Transverse speed of sound, density and Poisson's ratio, calculated with PET-OMAD-S in UPET, for 11 crystals that contain magnesium. Values are below.

| crystal | structure | transverse speed of sound (km/s) | density (g/cm³) | Poisson's ratio |
|---|---|---|---|---|
| MgPtPb | Imma | 1.697 | 11.608 | 0.304 |
| MgHg2N2 | P-3m1 | 1.970 | 10.848 | 0.333 |
| Mg2CdHgTe4 | P3m1 | 1.467 | 5.340 | 0.361 |
| SrMgCuSb2 | P3m1 | 1.629 | 5.218 | 0.361 |
| MgZn3Se4 | Cc | 2.161 | 4.779 | 0.326 |
| Li4Mg4Bi3As | P-43m | 2.243 | 4.775 | 0.221 |
| Y2MgB6 | R-3m | 5.437 | 4.415 | 0.163 |
| Mg2Cd2Se3S | Cm | 1.786 | 4.290 | 0.375 |
| Mg4Te3S | Cm | 1.839 | 3.514 | 0.358 |
| Mg2TeS | Cm | 2.103 | 3.154 | 0.352 |
| MgO | wurtzite | 3.840 | 2.813 | 0.339 |

Where the Poisson's ratio is higher, the transverse speed of sound is mostly lower. Compare Mg2TeS and MgPtPb. Mg2TeS has the higher Poisson's ratio, 0.352 against 0.304. But its transverse speed of sound is higher, 2.103 km/s against 1.697 km/s. The 3 crystals that contain sulfur average 0.362 in Poisson's ratio. The others average 0.301. MgHg2N2 and MgO have nearly the same Poisson's ratio (0.333 and 0.339). Their transverse speeds of sound differ clearly: 1.970 km/s and 3.840 km/s. The Poisson's ratio of Mg2Cd2Se3S is the highest here, 0.375. That of Y2MgB6 is the lowest, 0.163.

Whether each of these crystals can be made is open. These calculations don't answer it, and some crystals exist only on paper.